The table below lists the distance to the site's neighbours and change in volume per atom of 18 point defects in crystals that contain germanium, all calculated with MACE-MPA-0 in MACE 0.3.16.

| crystal | crystal structure | defect | mean distance to neighbours (Å) | change in volume (%) |
|---|---|---|---|---|
| Si5Ge | P-3m1 | As-doped, cell of 48 atoms | 2.45 | -0.212 |
| TiSi2GeO8 | Immm | P-doped, cell of 36 atoms | 2.17 | 4.831 |
| GeSn3O8 | Pmmm | Al-doped, cell of 24 atoms | 1.98 | -3.535 |
| TiSiGe | F222 | Sn-doped, cell of 36 atoms | 2.83 | 1.755 |
| Si5Ge2C | I-4 | Mg-doped, cell of 32 atoms | 2.62 | 1.785 |
| Si5Ge2 | R-3m | 25% Ga | 2.43 | 0.621 |
| Si2GeN4 | P2_1/m | V-doped, cell of 28 atoms | 1.83 | 0.344 |
| Si2Ge3Sn | Cm | Al-doped, cell of 24 atoms | 2.47 | -1.618 |
| ZnCu2GeTe4 | I-42m | Au-doped, cell of 32 atoms | 2.74 | 0.119 |
| Si3Ge5Sn2 | I-4m2 | B-doped, cell of 30 atoms | 2.14 | -2.765 |
| ZnGeO3 | R3c | Ga-doped, cell of 40 atoms | 1.96 | 0.502 |
| Hf3Ge3N8 | R3 | 12.5% C | 2.05 | 1.846 |
| GeNi2O4 | spinel | H-doped, cell of 28 atoms | 1.57 | 1.297 |
| SiGe4Sn | P3m1 | Ga-doped, cell of 24 atoms | 2.49 | 0.663 |
| Ni2SiGe | Pmc2_1 | 25% Co | 2.55 | 0.307 |
| Mg2Ge | antifluorite | P-doped, cell of 24 atoms | 2.77 | -1.587 |
| Si4Ge | R-3m | B-doped, cell of 40 atoms | 2.13 | -2.161 |
| SiGe2SnO8 | Cmm2 | Ga-doped, cell of 24 atoms | 1.98 | 0.666 |

- The change in volume per atom does not follow the distance to the site's neighbours in any evident way here.
- The mean change in volume per atom is -1.318 % among the 5 crystals that contain tin and 0.727 % among those that do not.
- Al-doped GeSn3O8 and Ga-doped ZnGeO3 have nearly the same distance to the site's neighbours (1.98 Å and 1.96 Å), yet their change in volume per atom differs clearly, -3.535 % against 0.502 %.
- At one end of the range sits P-doped TiSi2GeO8, whose change in volume per atom is 4.831 %, and at the other end sits Al-doped GeSn3O8, with -3.535 %.